The maximum gap near the Fermi level, maximum shift of a host atom and outward shift of the neighbours of point defects in crystals that contain oxygen

Calculations with PBEsol in VASP give the maximum gap near the Fermi level, maximum shift of a host atom and outward shift of the neighbours of the 13 point defects in crystals that contain oxygen listed below.

```
crystal    crystal structure                                                                               defect  max. gap near the Fermi level (eV)  max. shift of a host atom (Å)  mean outward shift of neighbours (Å)
W3MoO12                   P4                                     Mo-on-W antisite (site 3 of 3), cell of 32 atoms                                0.68                            0.0                                −0.010
MgZn4CdO6               Pmm2                                  O vacancy (next to 1 Mg and 3 Zn), cell of 23 atoms                                0.76                            0.3                                −0.109
Al4Bi2O9                Pbam                                            O vacancy (site 3 of 4), cell of 29 atoms                                1.47                            0.4                                −0.050
Mg3ZnO4                 Pmm2  O vacancy (site 2 of 4), +0.75% biaxial strain in the (010) plane, cell of 31 atoms                                1.59                            0.2                                −0.045
AlIn3O6                   R3                                    Al-on-In antisite (site 1 of 3), cell of 40 atoms                                1.73                            0.2                                −0.170
MgZn2O3                 Immm                                                  Mg-on-Zn antisite, cell of 30 atoms                                1.85                            0.0                                −0.023
MoPO5                   P4/n                                            O vacancy (1-fold site), cell of 27 atoms                                1.88                            0.5                                 0.527
SiGe3O8                 C2/m                                            O vacancy (site 3 of 3), cell of 35 atoms                                2.33                            0.3                                 0.000
NaLiNb2O6                 R3                                                         Li vacancy, cell of 39 atoms                                2.87                            0.2                                 0.116
ZrHf3O8                 P2/m                                           Hf vacancy (site 2 of 2), cell of 23 atoms                                3.15                            0.5                                 0.193
ZrO2                    C2/m                                            O vacancy (site 2 of 4), cell of 35 atoms                                3.18                            0.1                                 0.004
ZrHfO4                 I-4m2                                                         Zr vacancy, cell of 29 atoms                                3.73                            0.3                                 0.197
YScO3                   C2/m                                                   Y-on-Sc antisite, cell of 30 atoms                                3.87                            0.2                                 0.085
```

The maximum gap near the Fermi level and the outward shift of the neighbours tend to rise together: a larger maximum gap near the Fermi level usually comes with a larger outward shift of the neighbours. The Al-on-In antisite in AlIn3O6 and the Mo-on-W antisite in W3MoO12 go against the tendency. With 1.73 eV against 0.68 eV, the maximum gap near the Fermi level of the Al-on-In antisite in AlIn3O6 is larger, while its outward shift of the neighbours, −0.170 Å, is smaller than that of the Mo-on-W antisite in W3MoO12, −0.010 Å. The Mg-on-Zn antisite in MgZn2O3 and the O vacancy in MoPO5 have nearly the same maximum gap near the Fermi level, 1.85 eV and 1.88 eV, but clearly different outward shifts of the neighbours: −0.023 Å and 0.527 Å. The Y-on-Sc antisite in YScO3 has the largest maximum gap near the Fermi level in the table, 3.87 eV, and the Mo-on-W antisite in W3MoO12 has the smallest, at 0.68 eV. Averaged over the 3 crystals that contain zirconium, the maximum gap near the Fermi level is 3.35 eV. For the remaining crystals it is 1.90 eV.